Band gap, density and mean nearest-neighbour distance of crystals that contain gallium

Below are the band gap, density and mean nearest-neighbour distance for 10 crystals that contain gallium, calculated with MS2 as implemented in GPAW. The mean atomic mass does not depend on the calculations at all, as it is fixed by the formula.

```
crystal	structure	band gap (eV)	density (g/cm³)	mean atomic mass (u)	mean nearest-neighbour distance (Å)
Ga2Au	antifluorite	0.000	10.0	112	2.63
Ga2RhRu	Heusler	0.000	10.6	86	2.59
GaAlSb2	P3m1	0.497	4.9	85	2.65
LiGa2Pd	Heusler	0.000	7.5	63	2.63
GaInP2	R3m	1.097	4.4	62	2.42
Ga4C	Pm-3m	0.000	6.0	58	2.33
Al5GaAs6	P31m	1.708	3.9	55	2.46
GaInN2	P3m1	0.270	6.5	53	2.01
GaAlP2	I-42d	1.985	3.2	40	2.37
ScAl2GaN4	P4mm	1.138	4.9	28	2.01
```

There is a general tendency for the density to be lower where the band gap is larger, with some exceptions. One pair that goes against the trend is GaInN2 and Ga4C. The band gap is 0.270 eV for GaInN2 and 0.000 eV for Ga4C, while the density is 6.5 g/cm³ and 6.0 g/cm³, so the density of GaInN2 is higher despite its larger band gap. Taking only the 4 crystals that contain aluminium, the average band gap is 1.332 eV, compared with 0.228 eV for those that do not.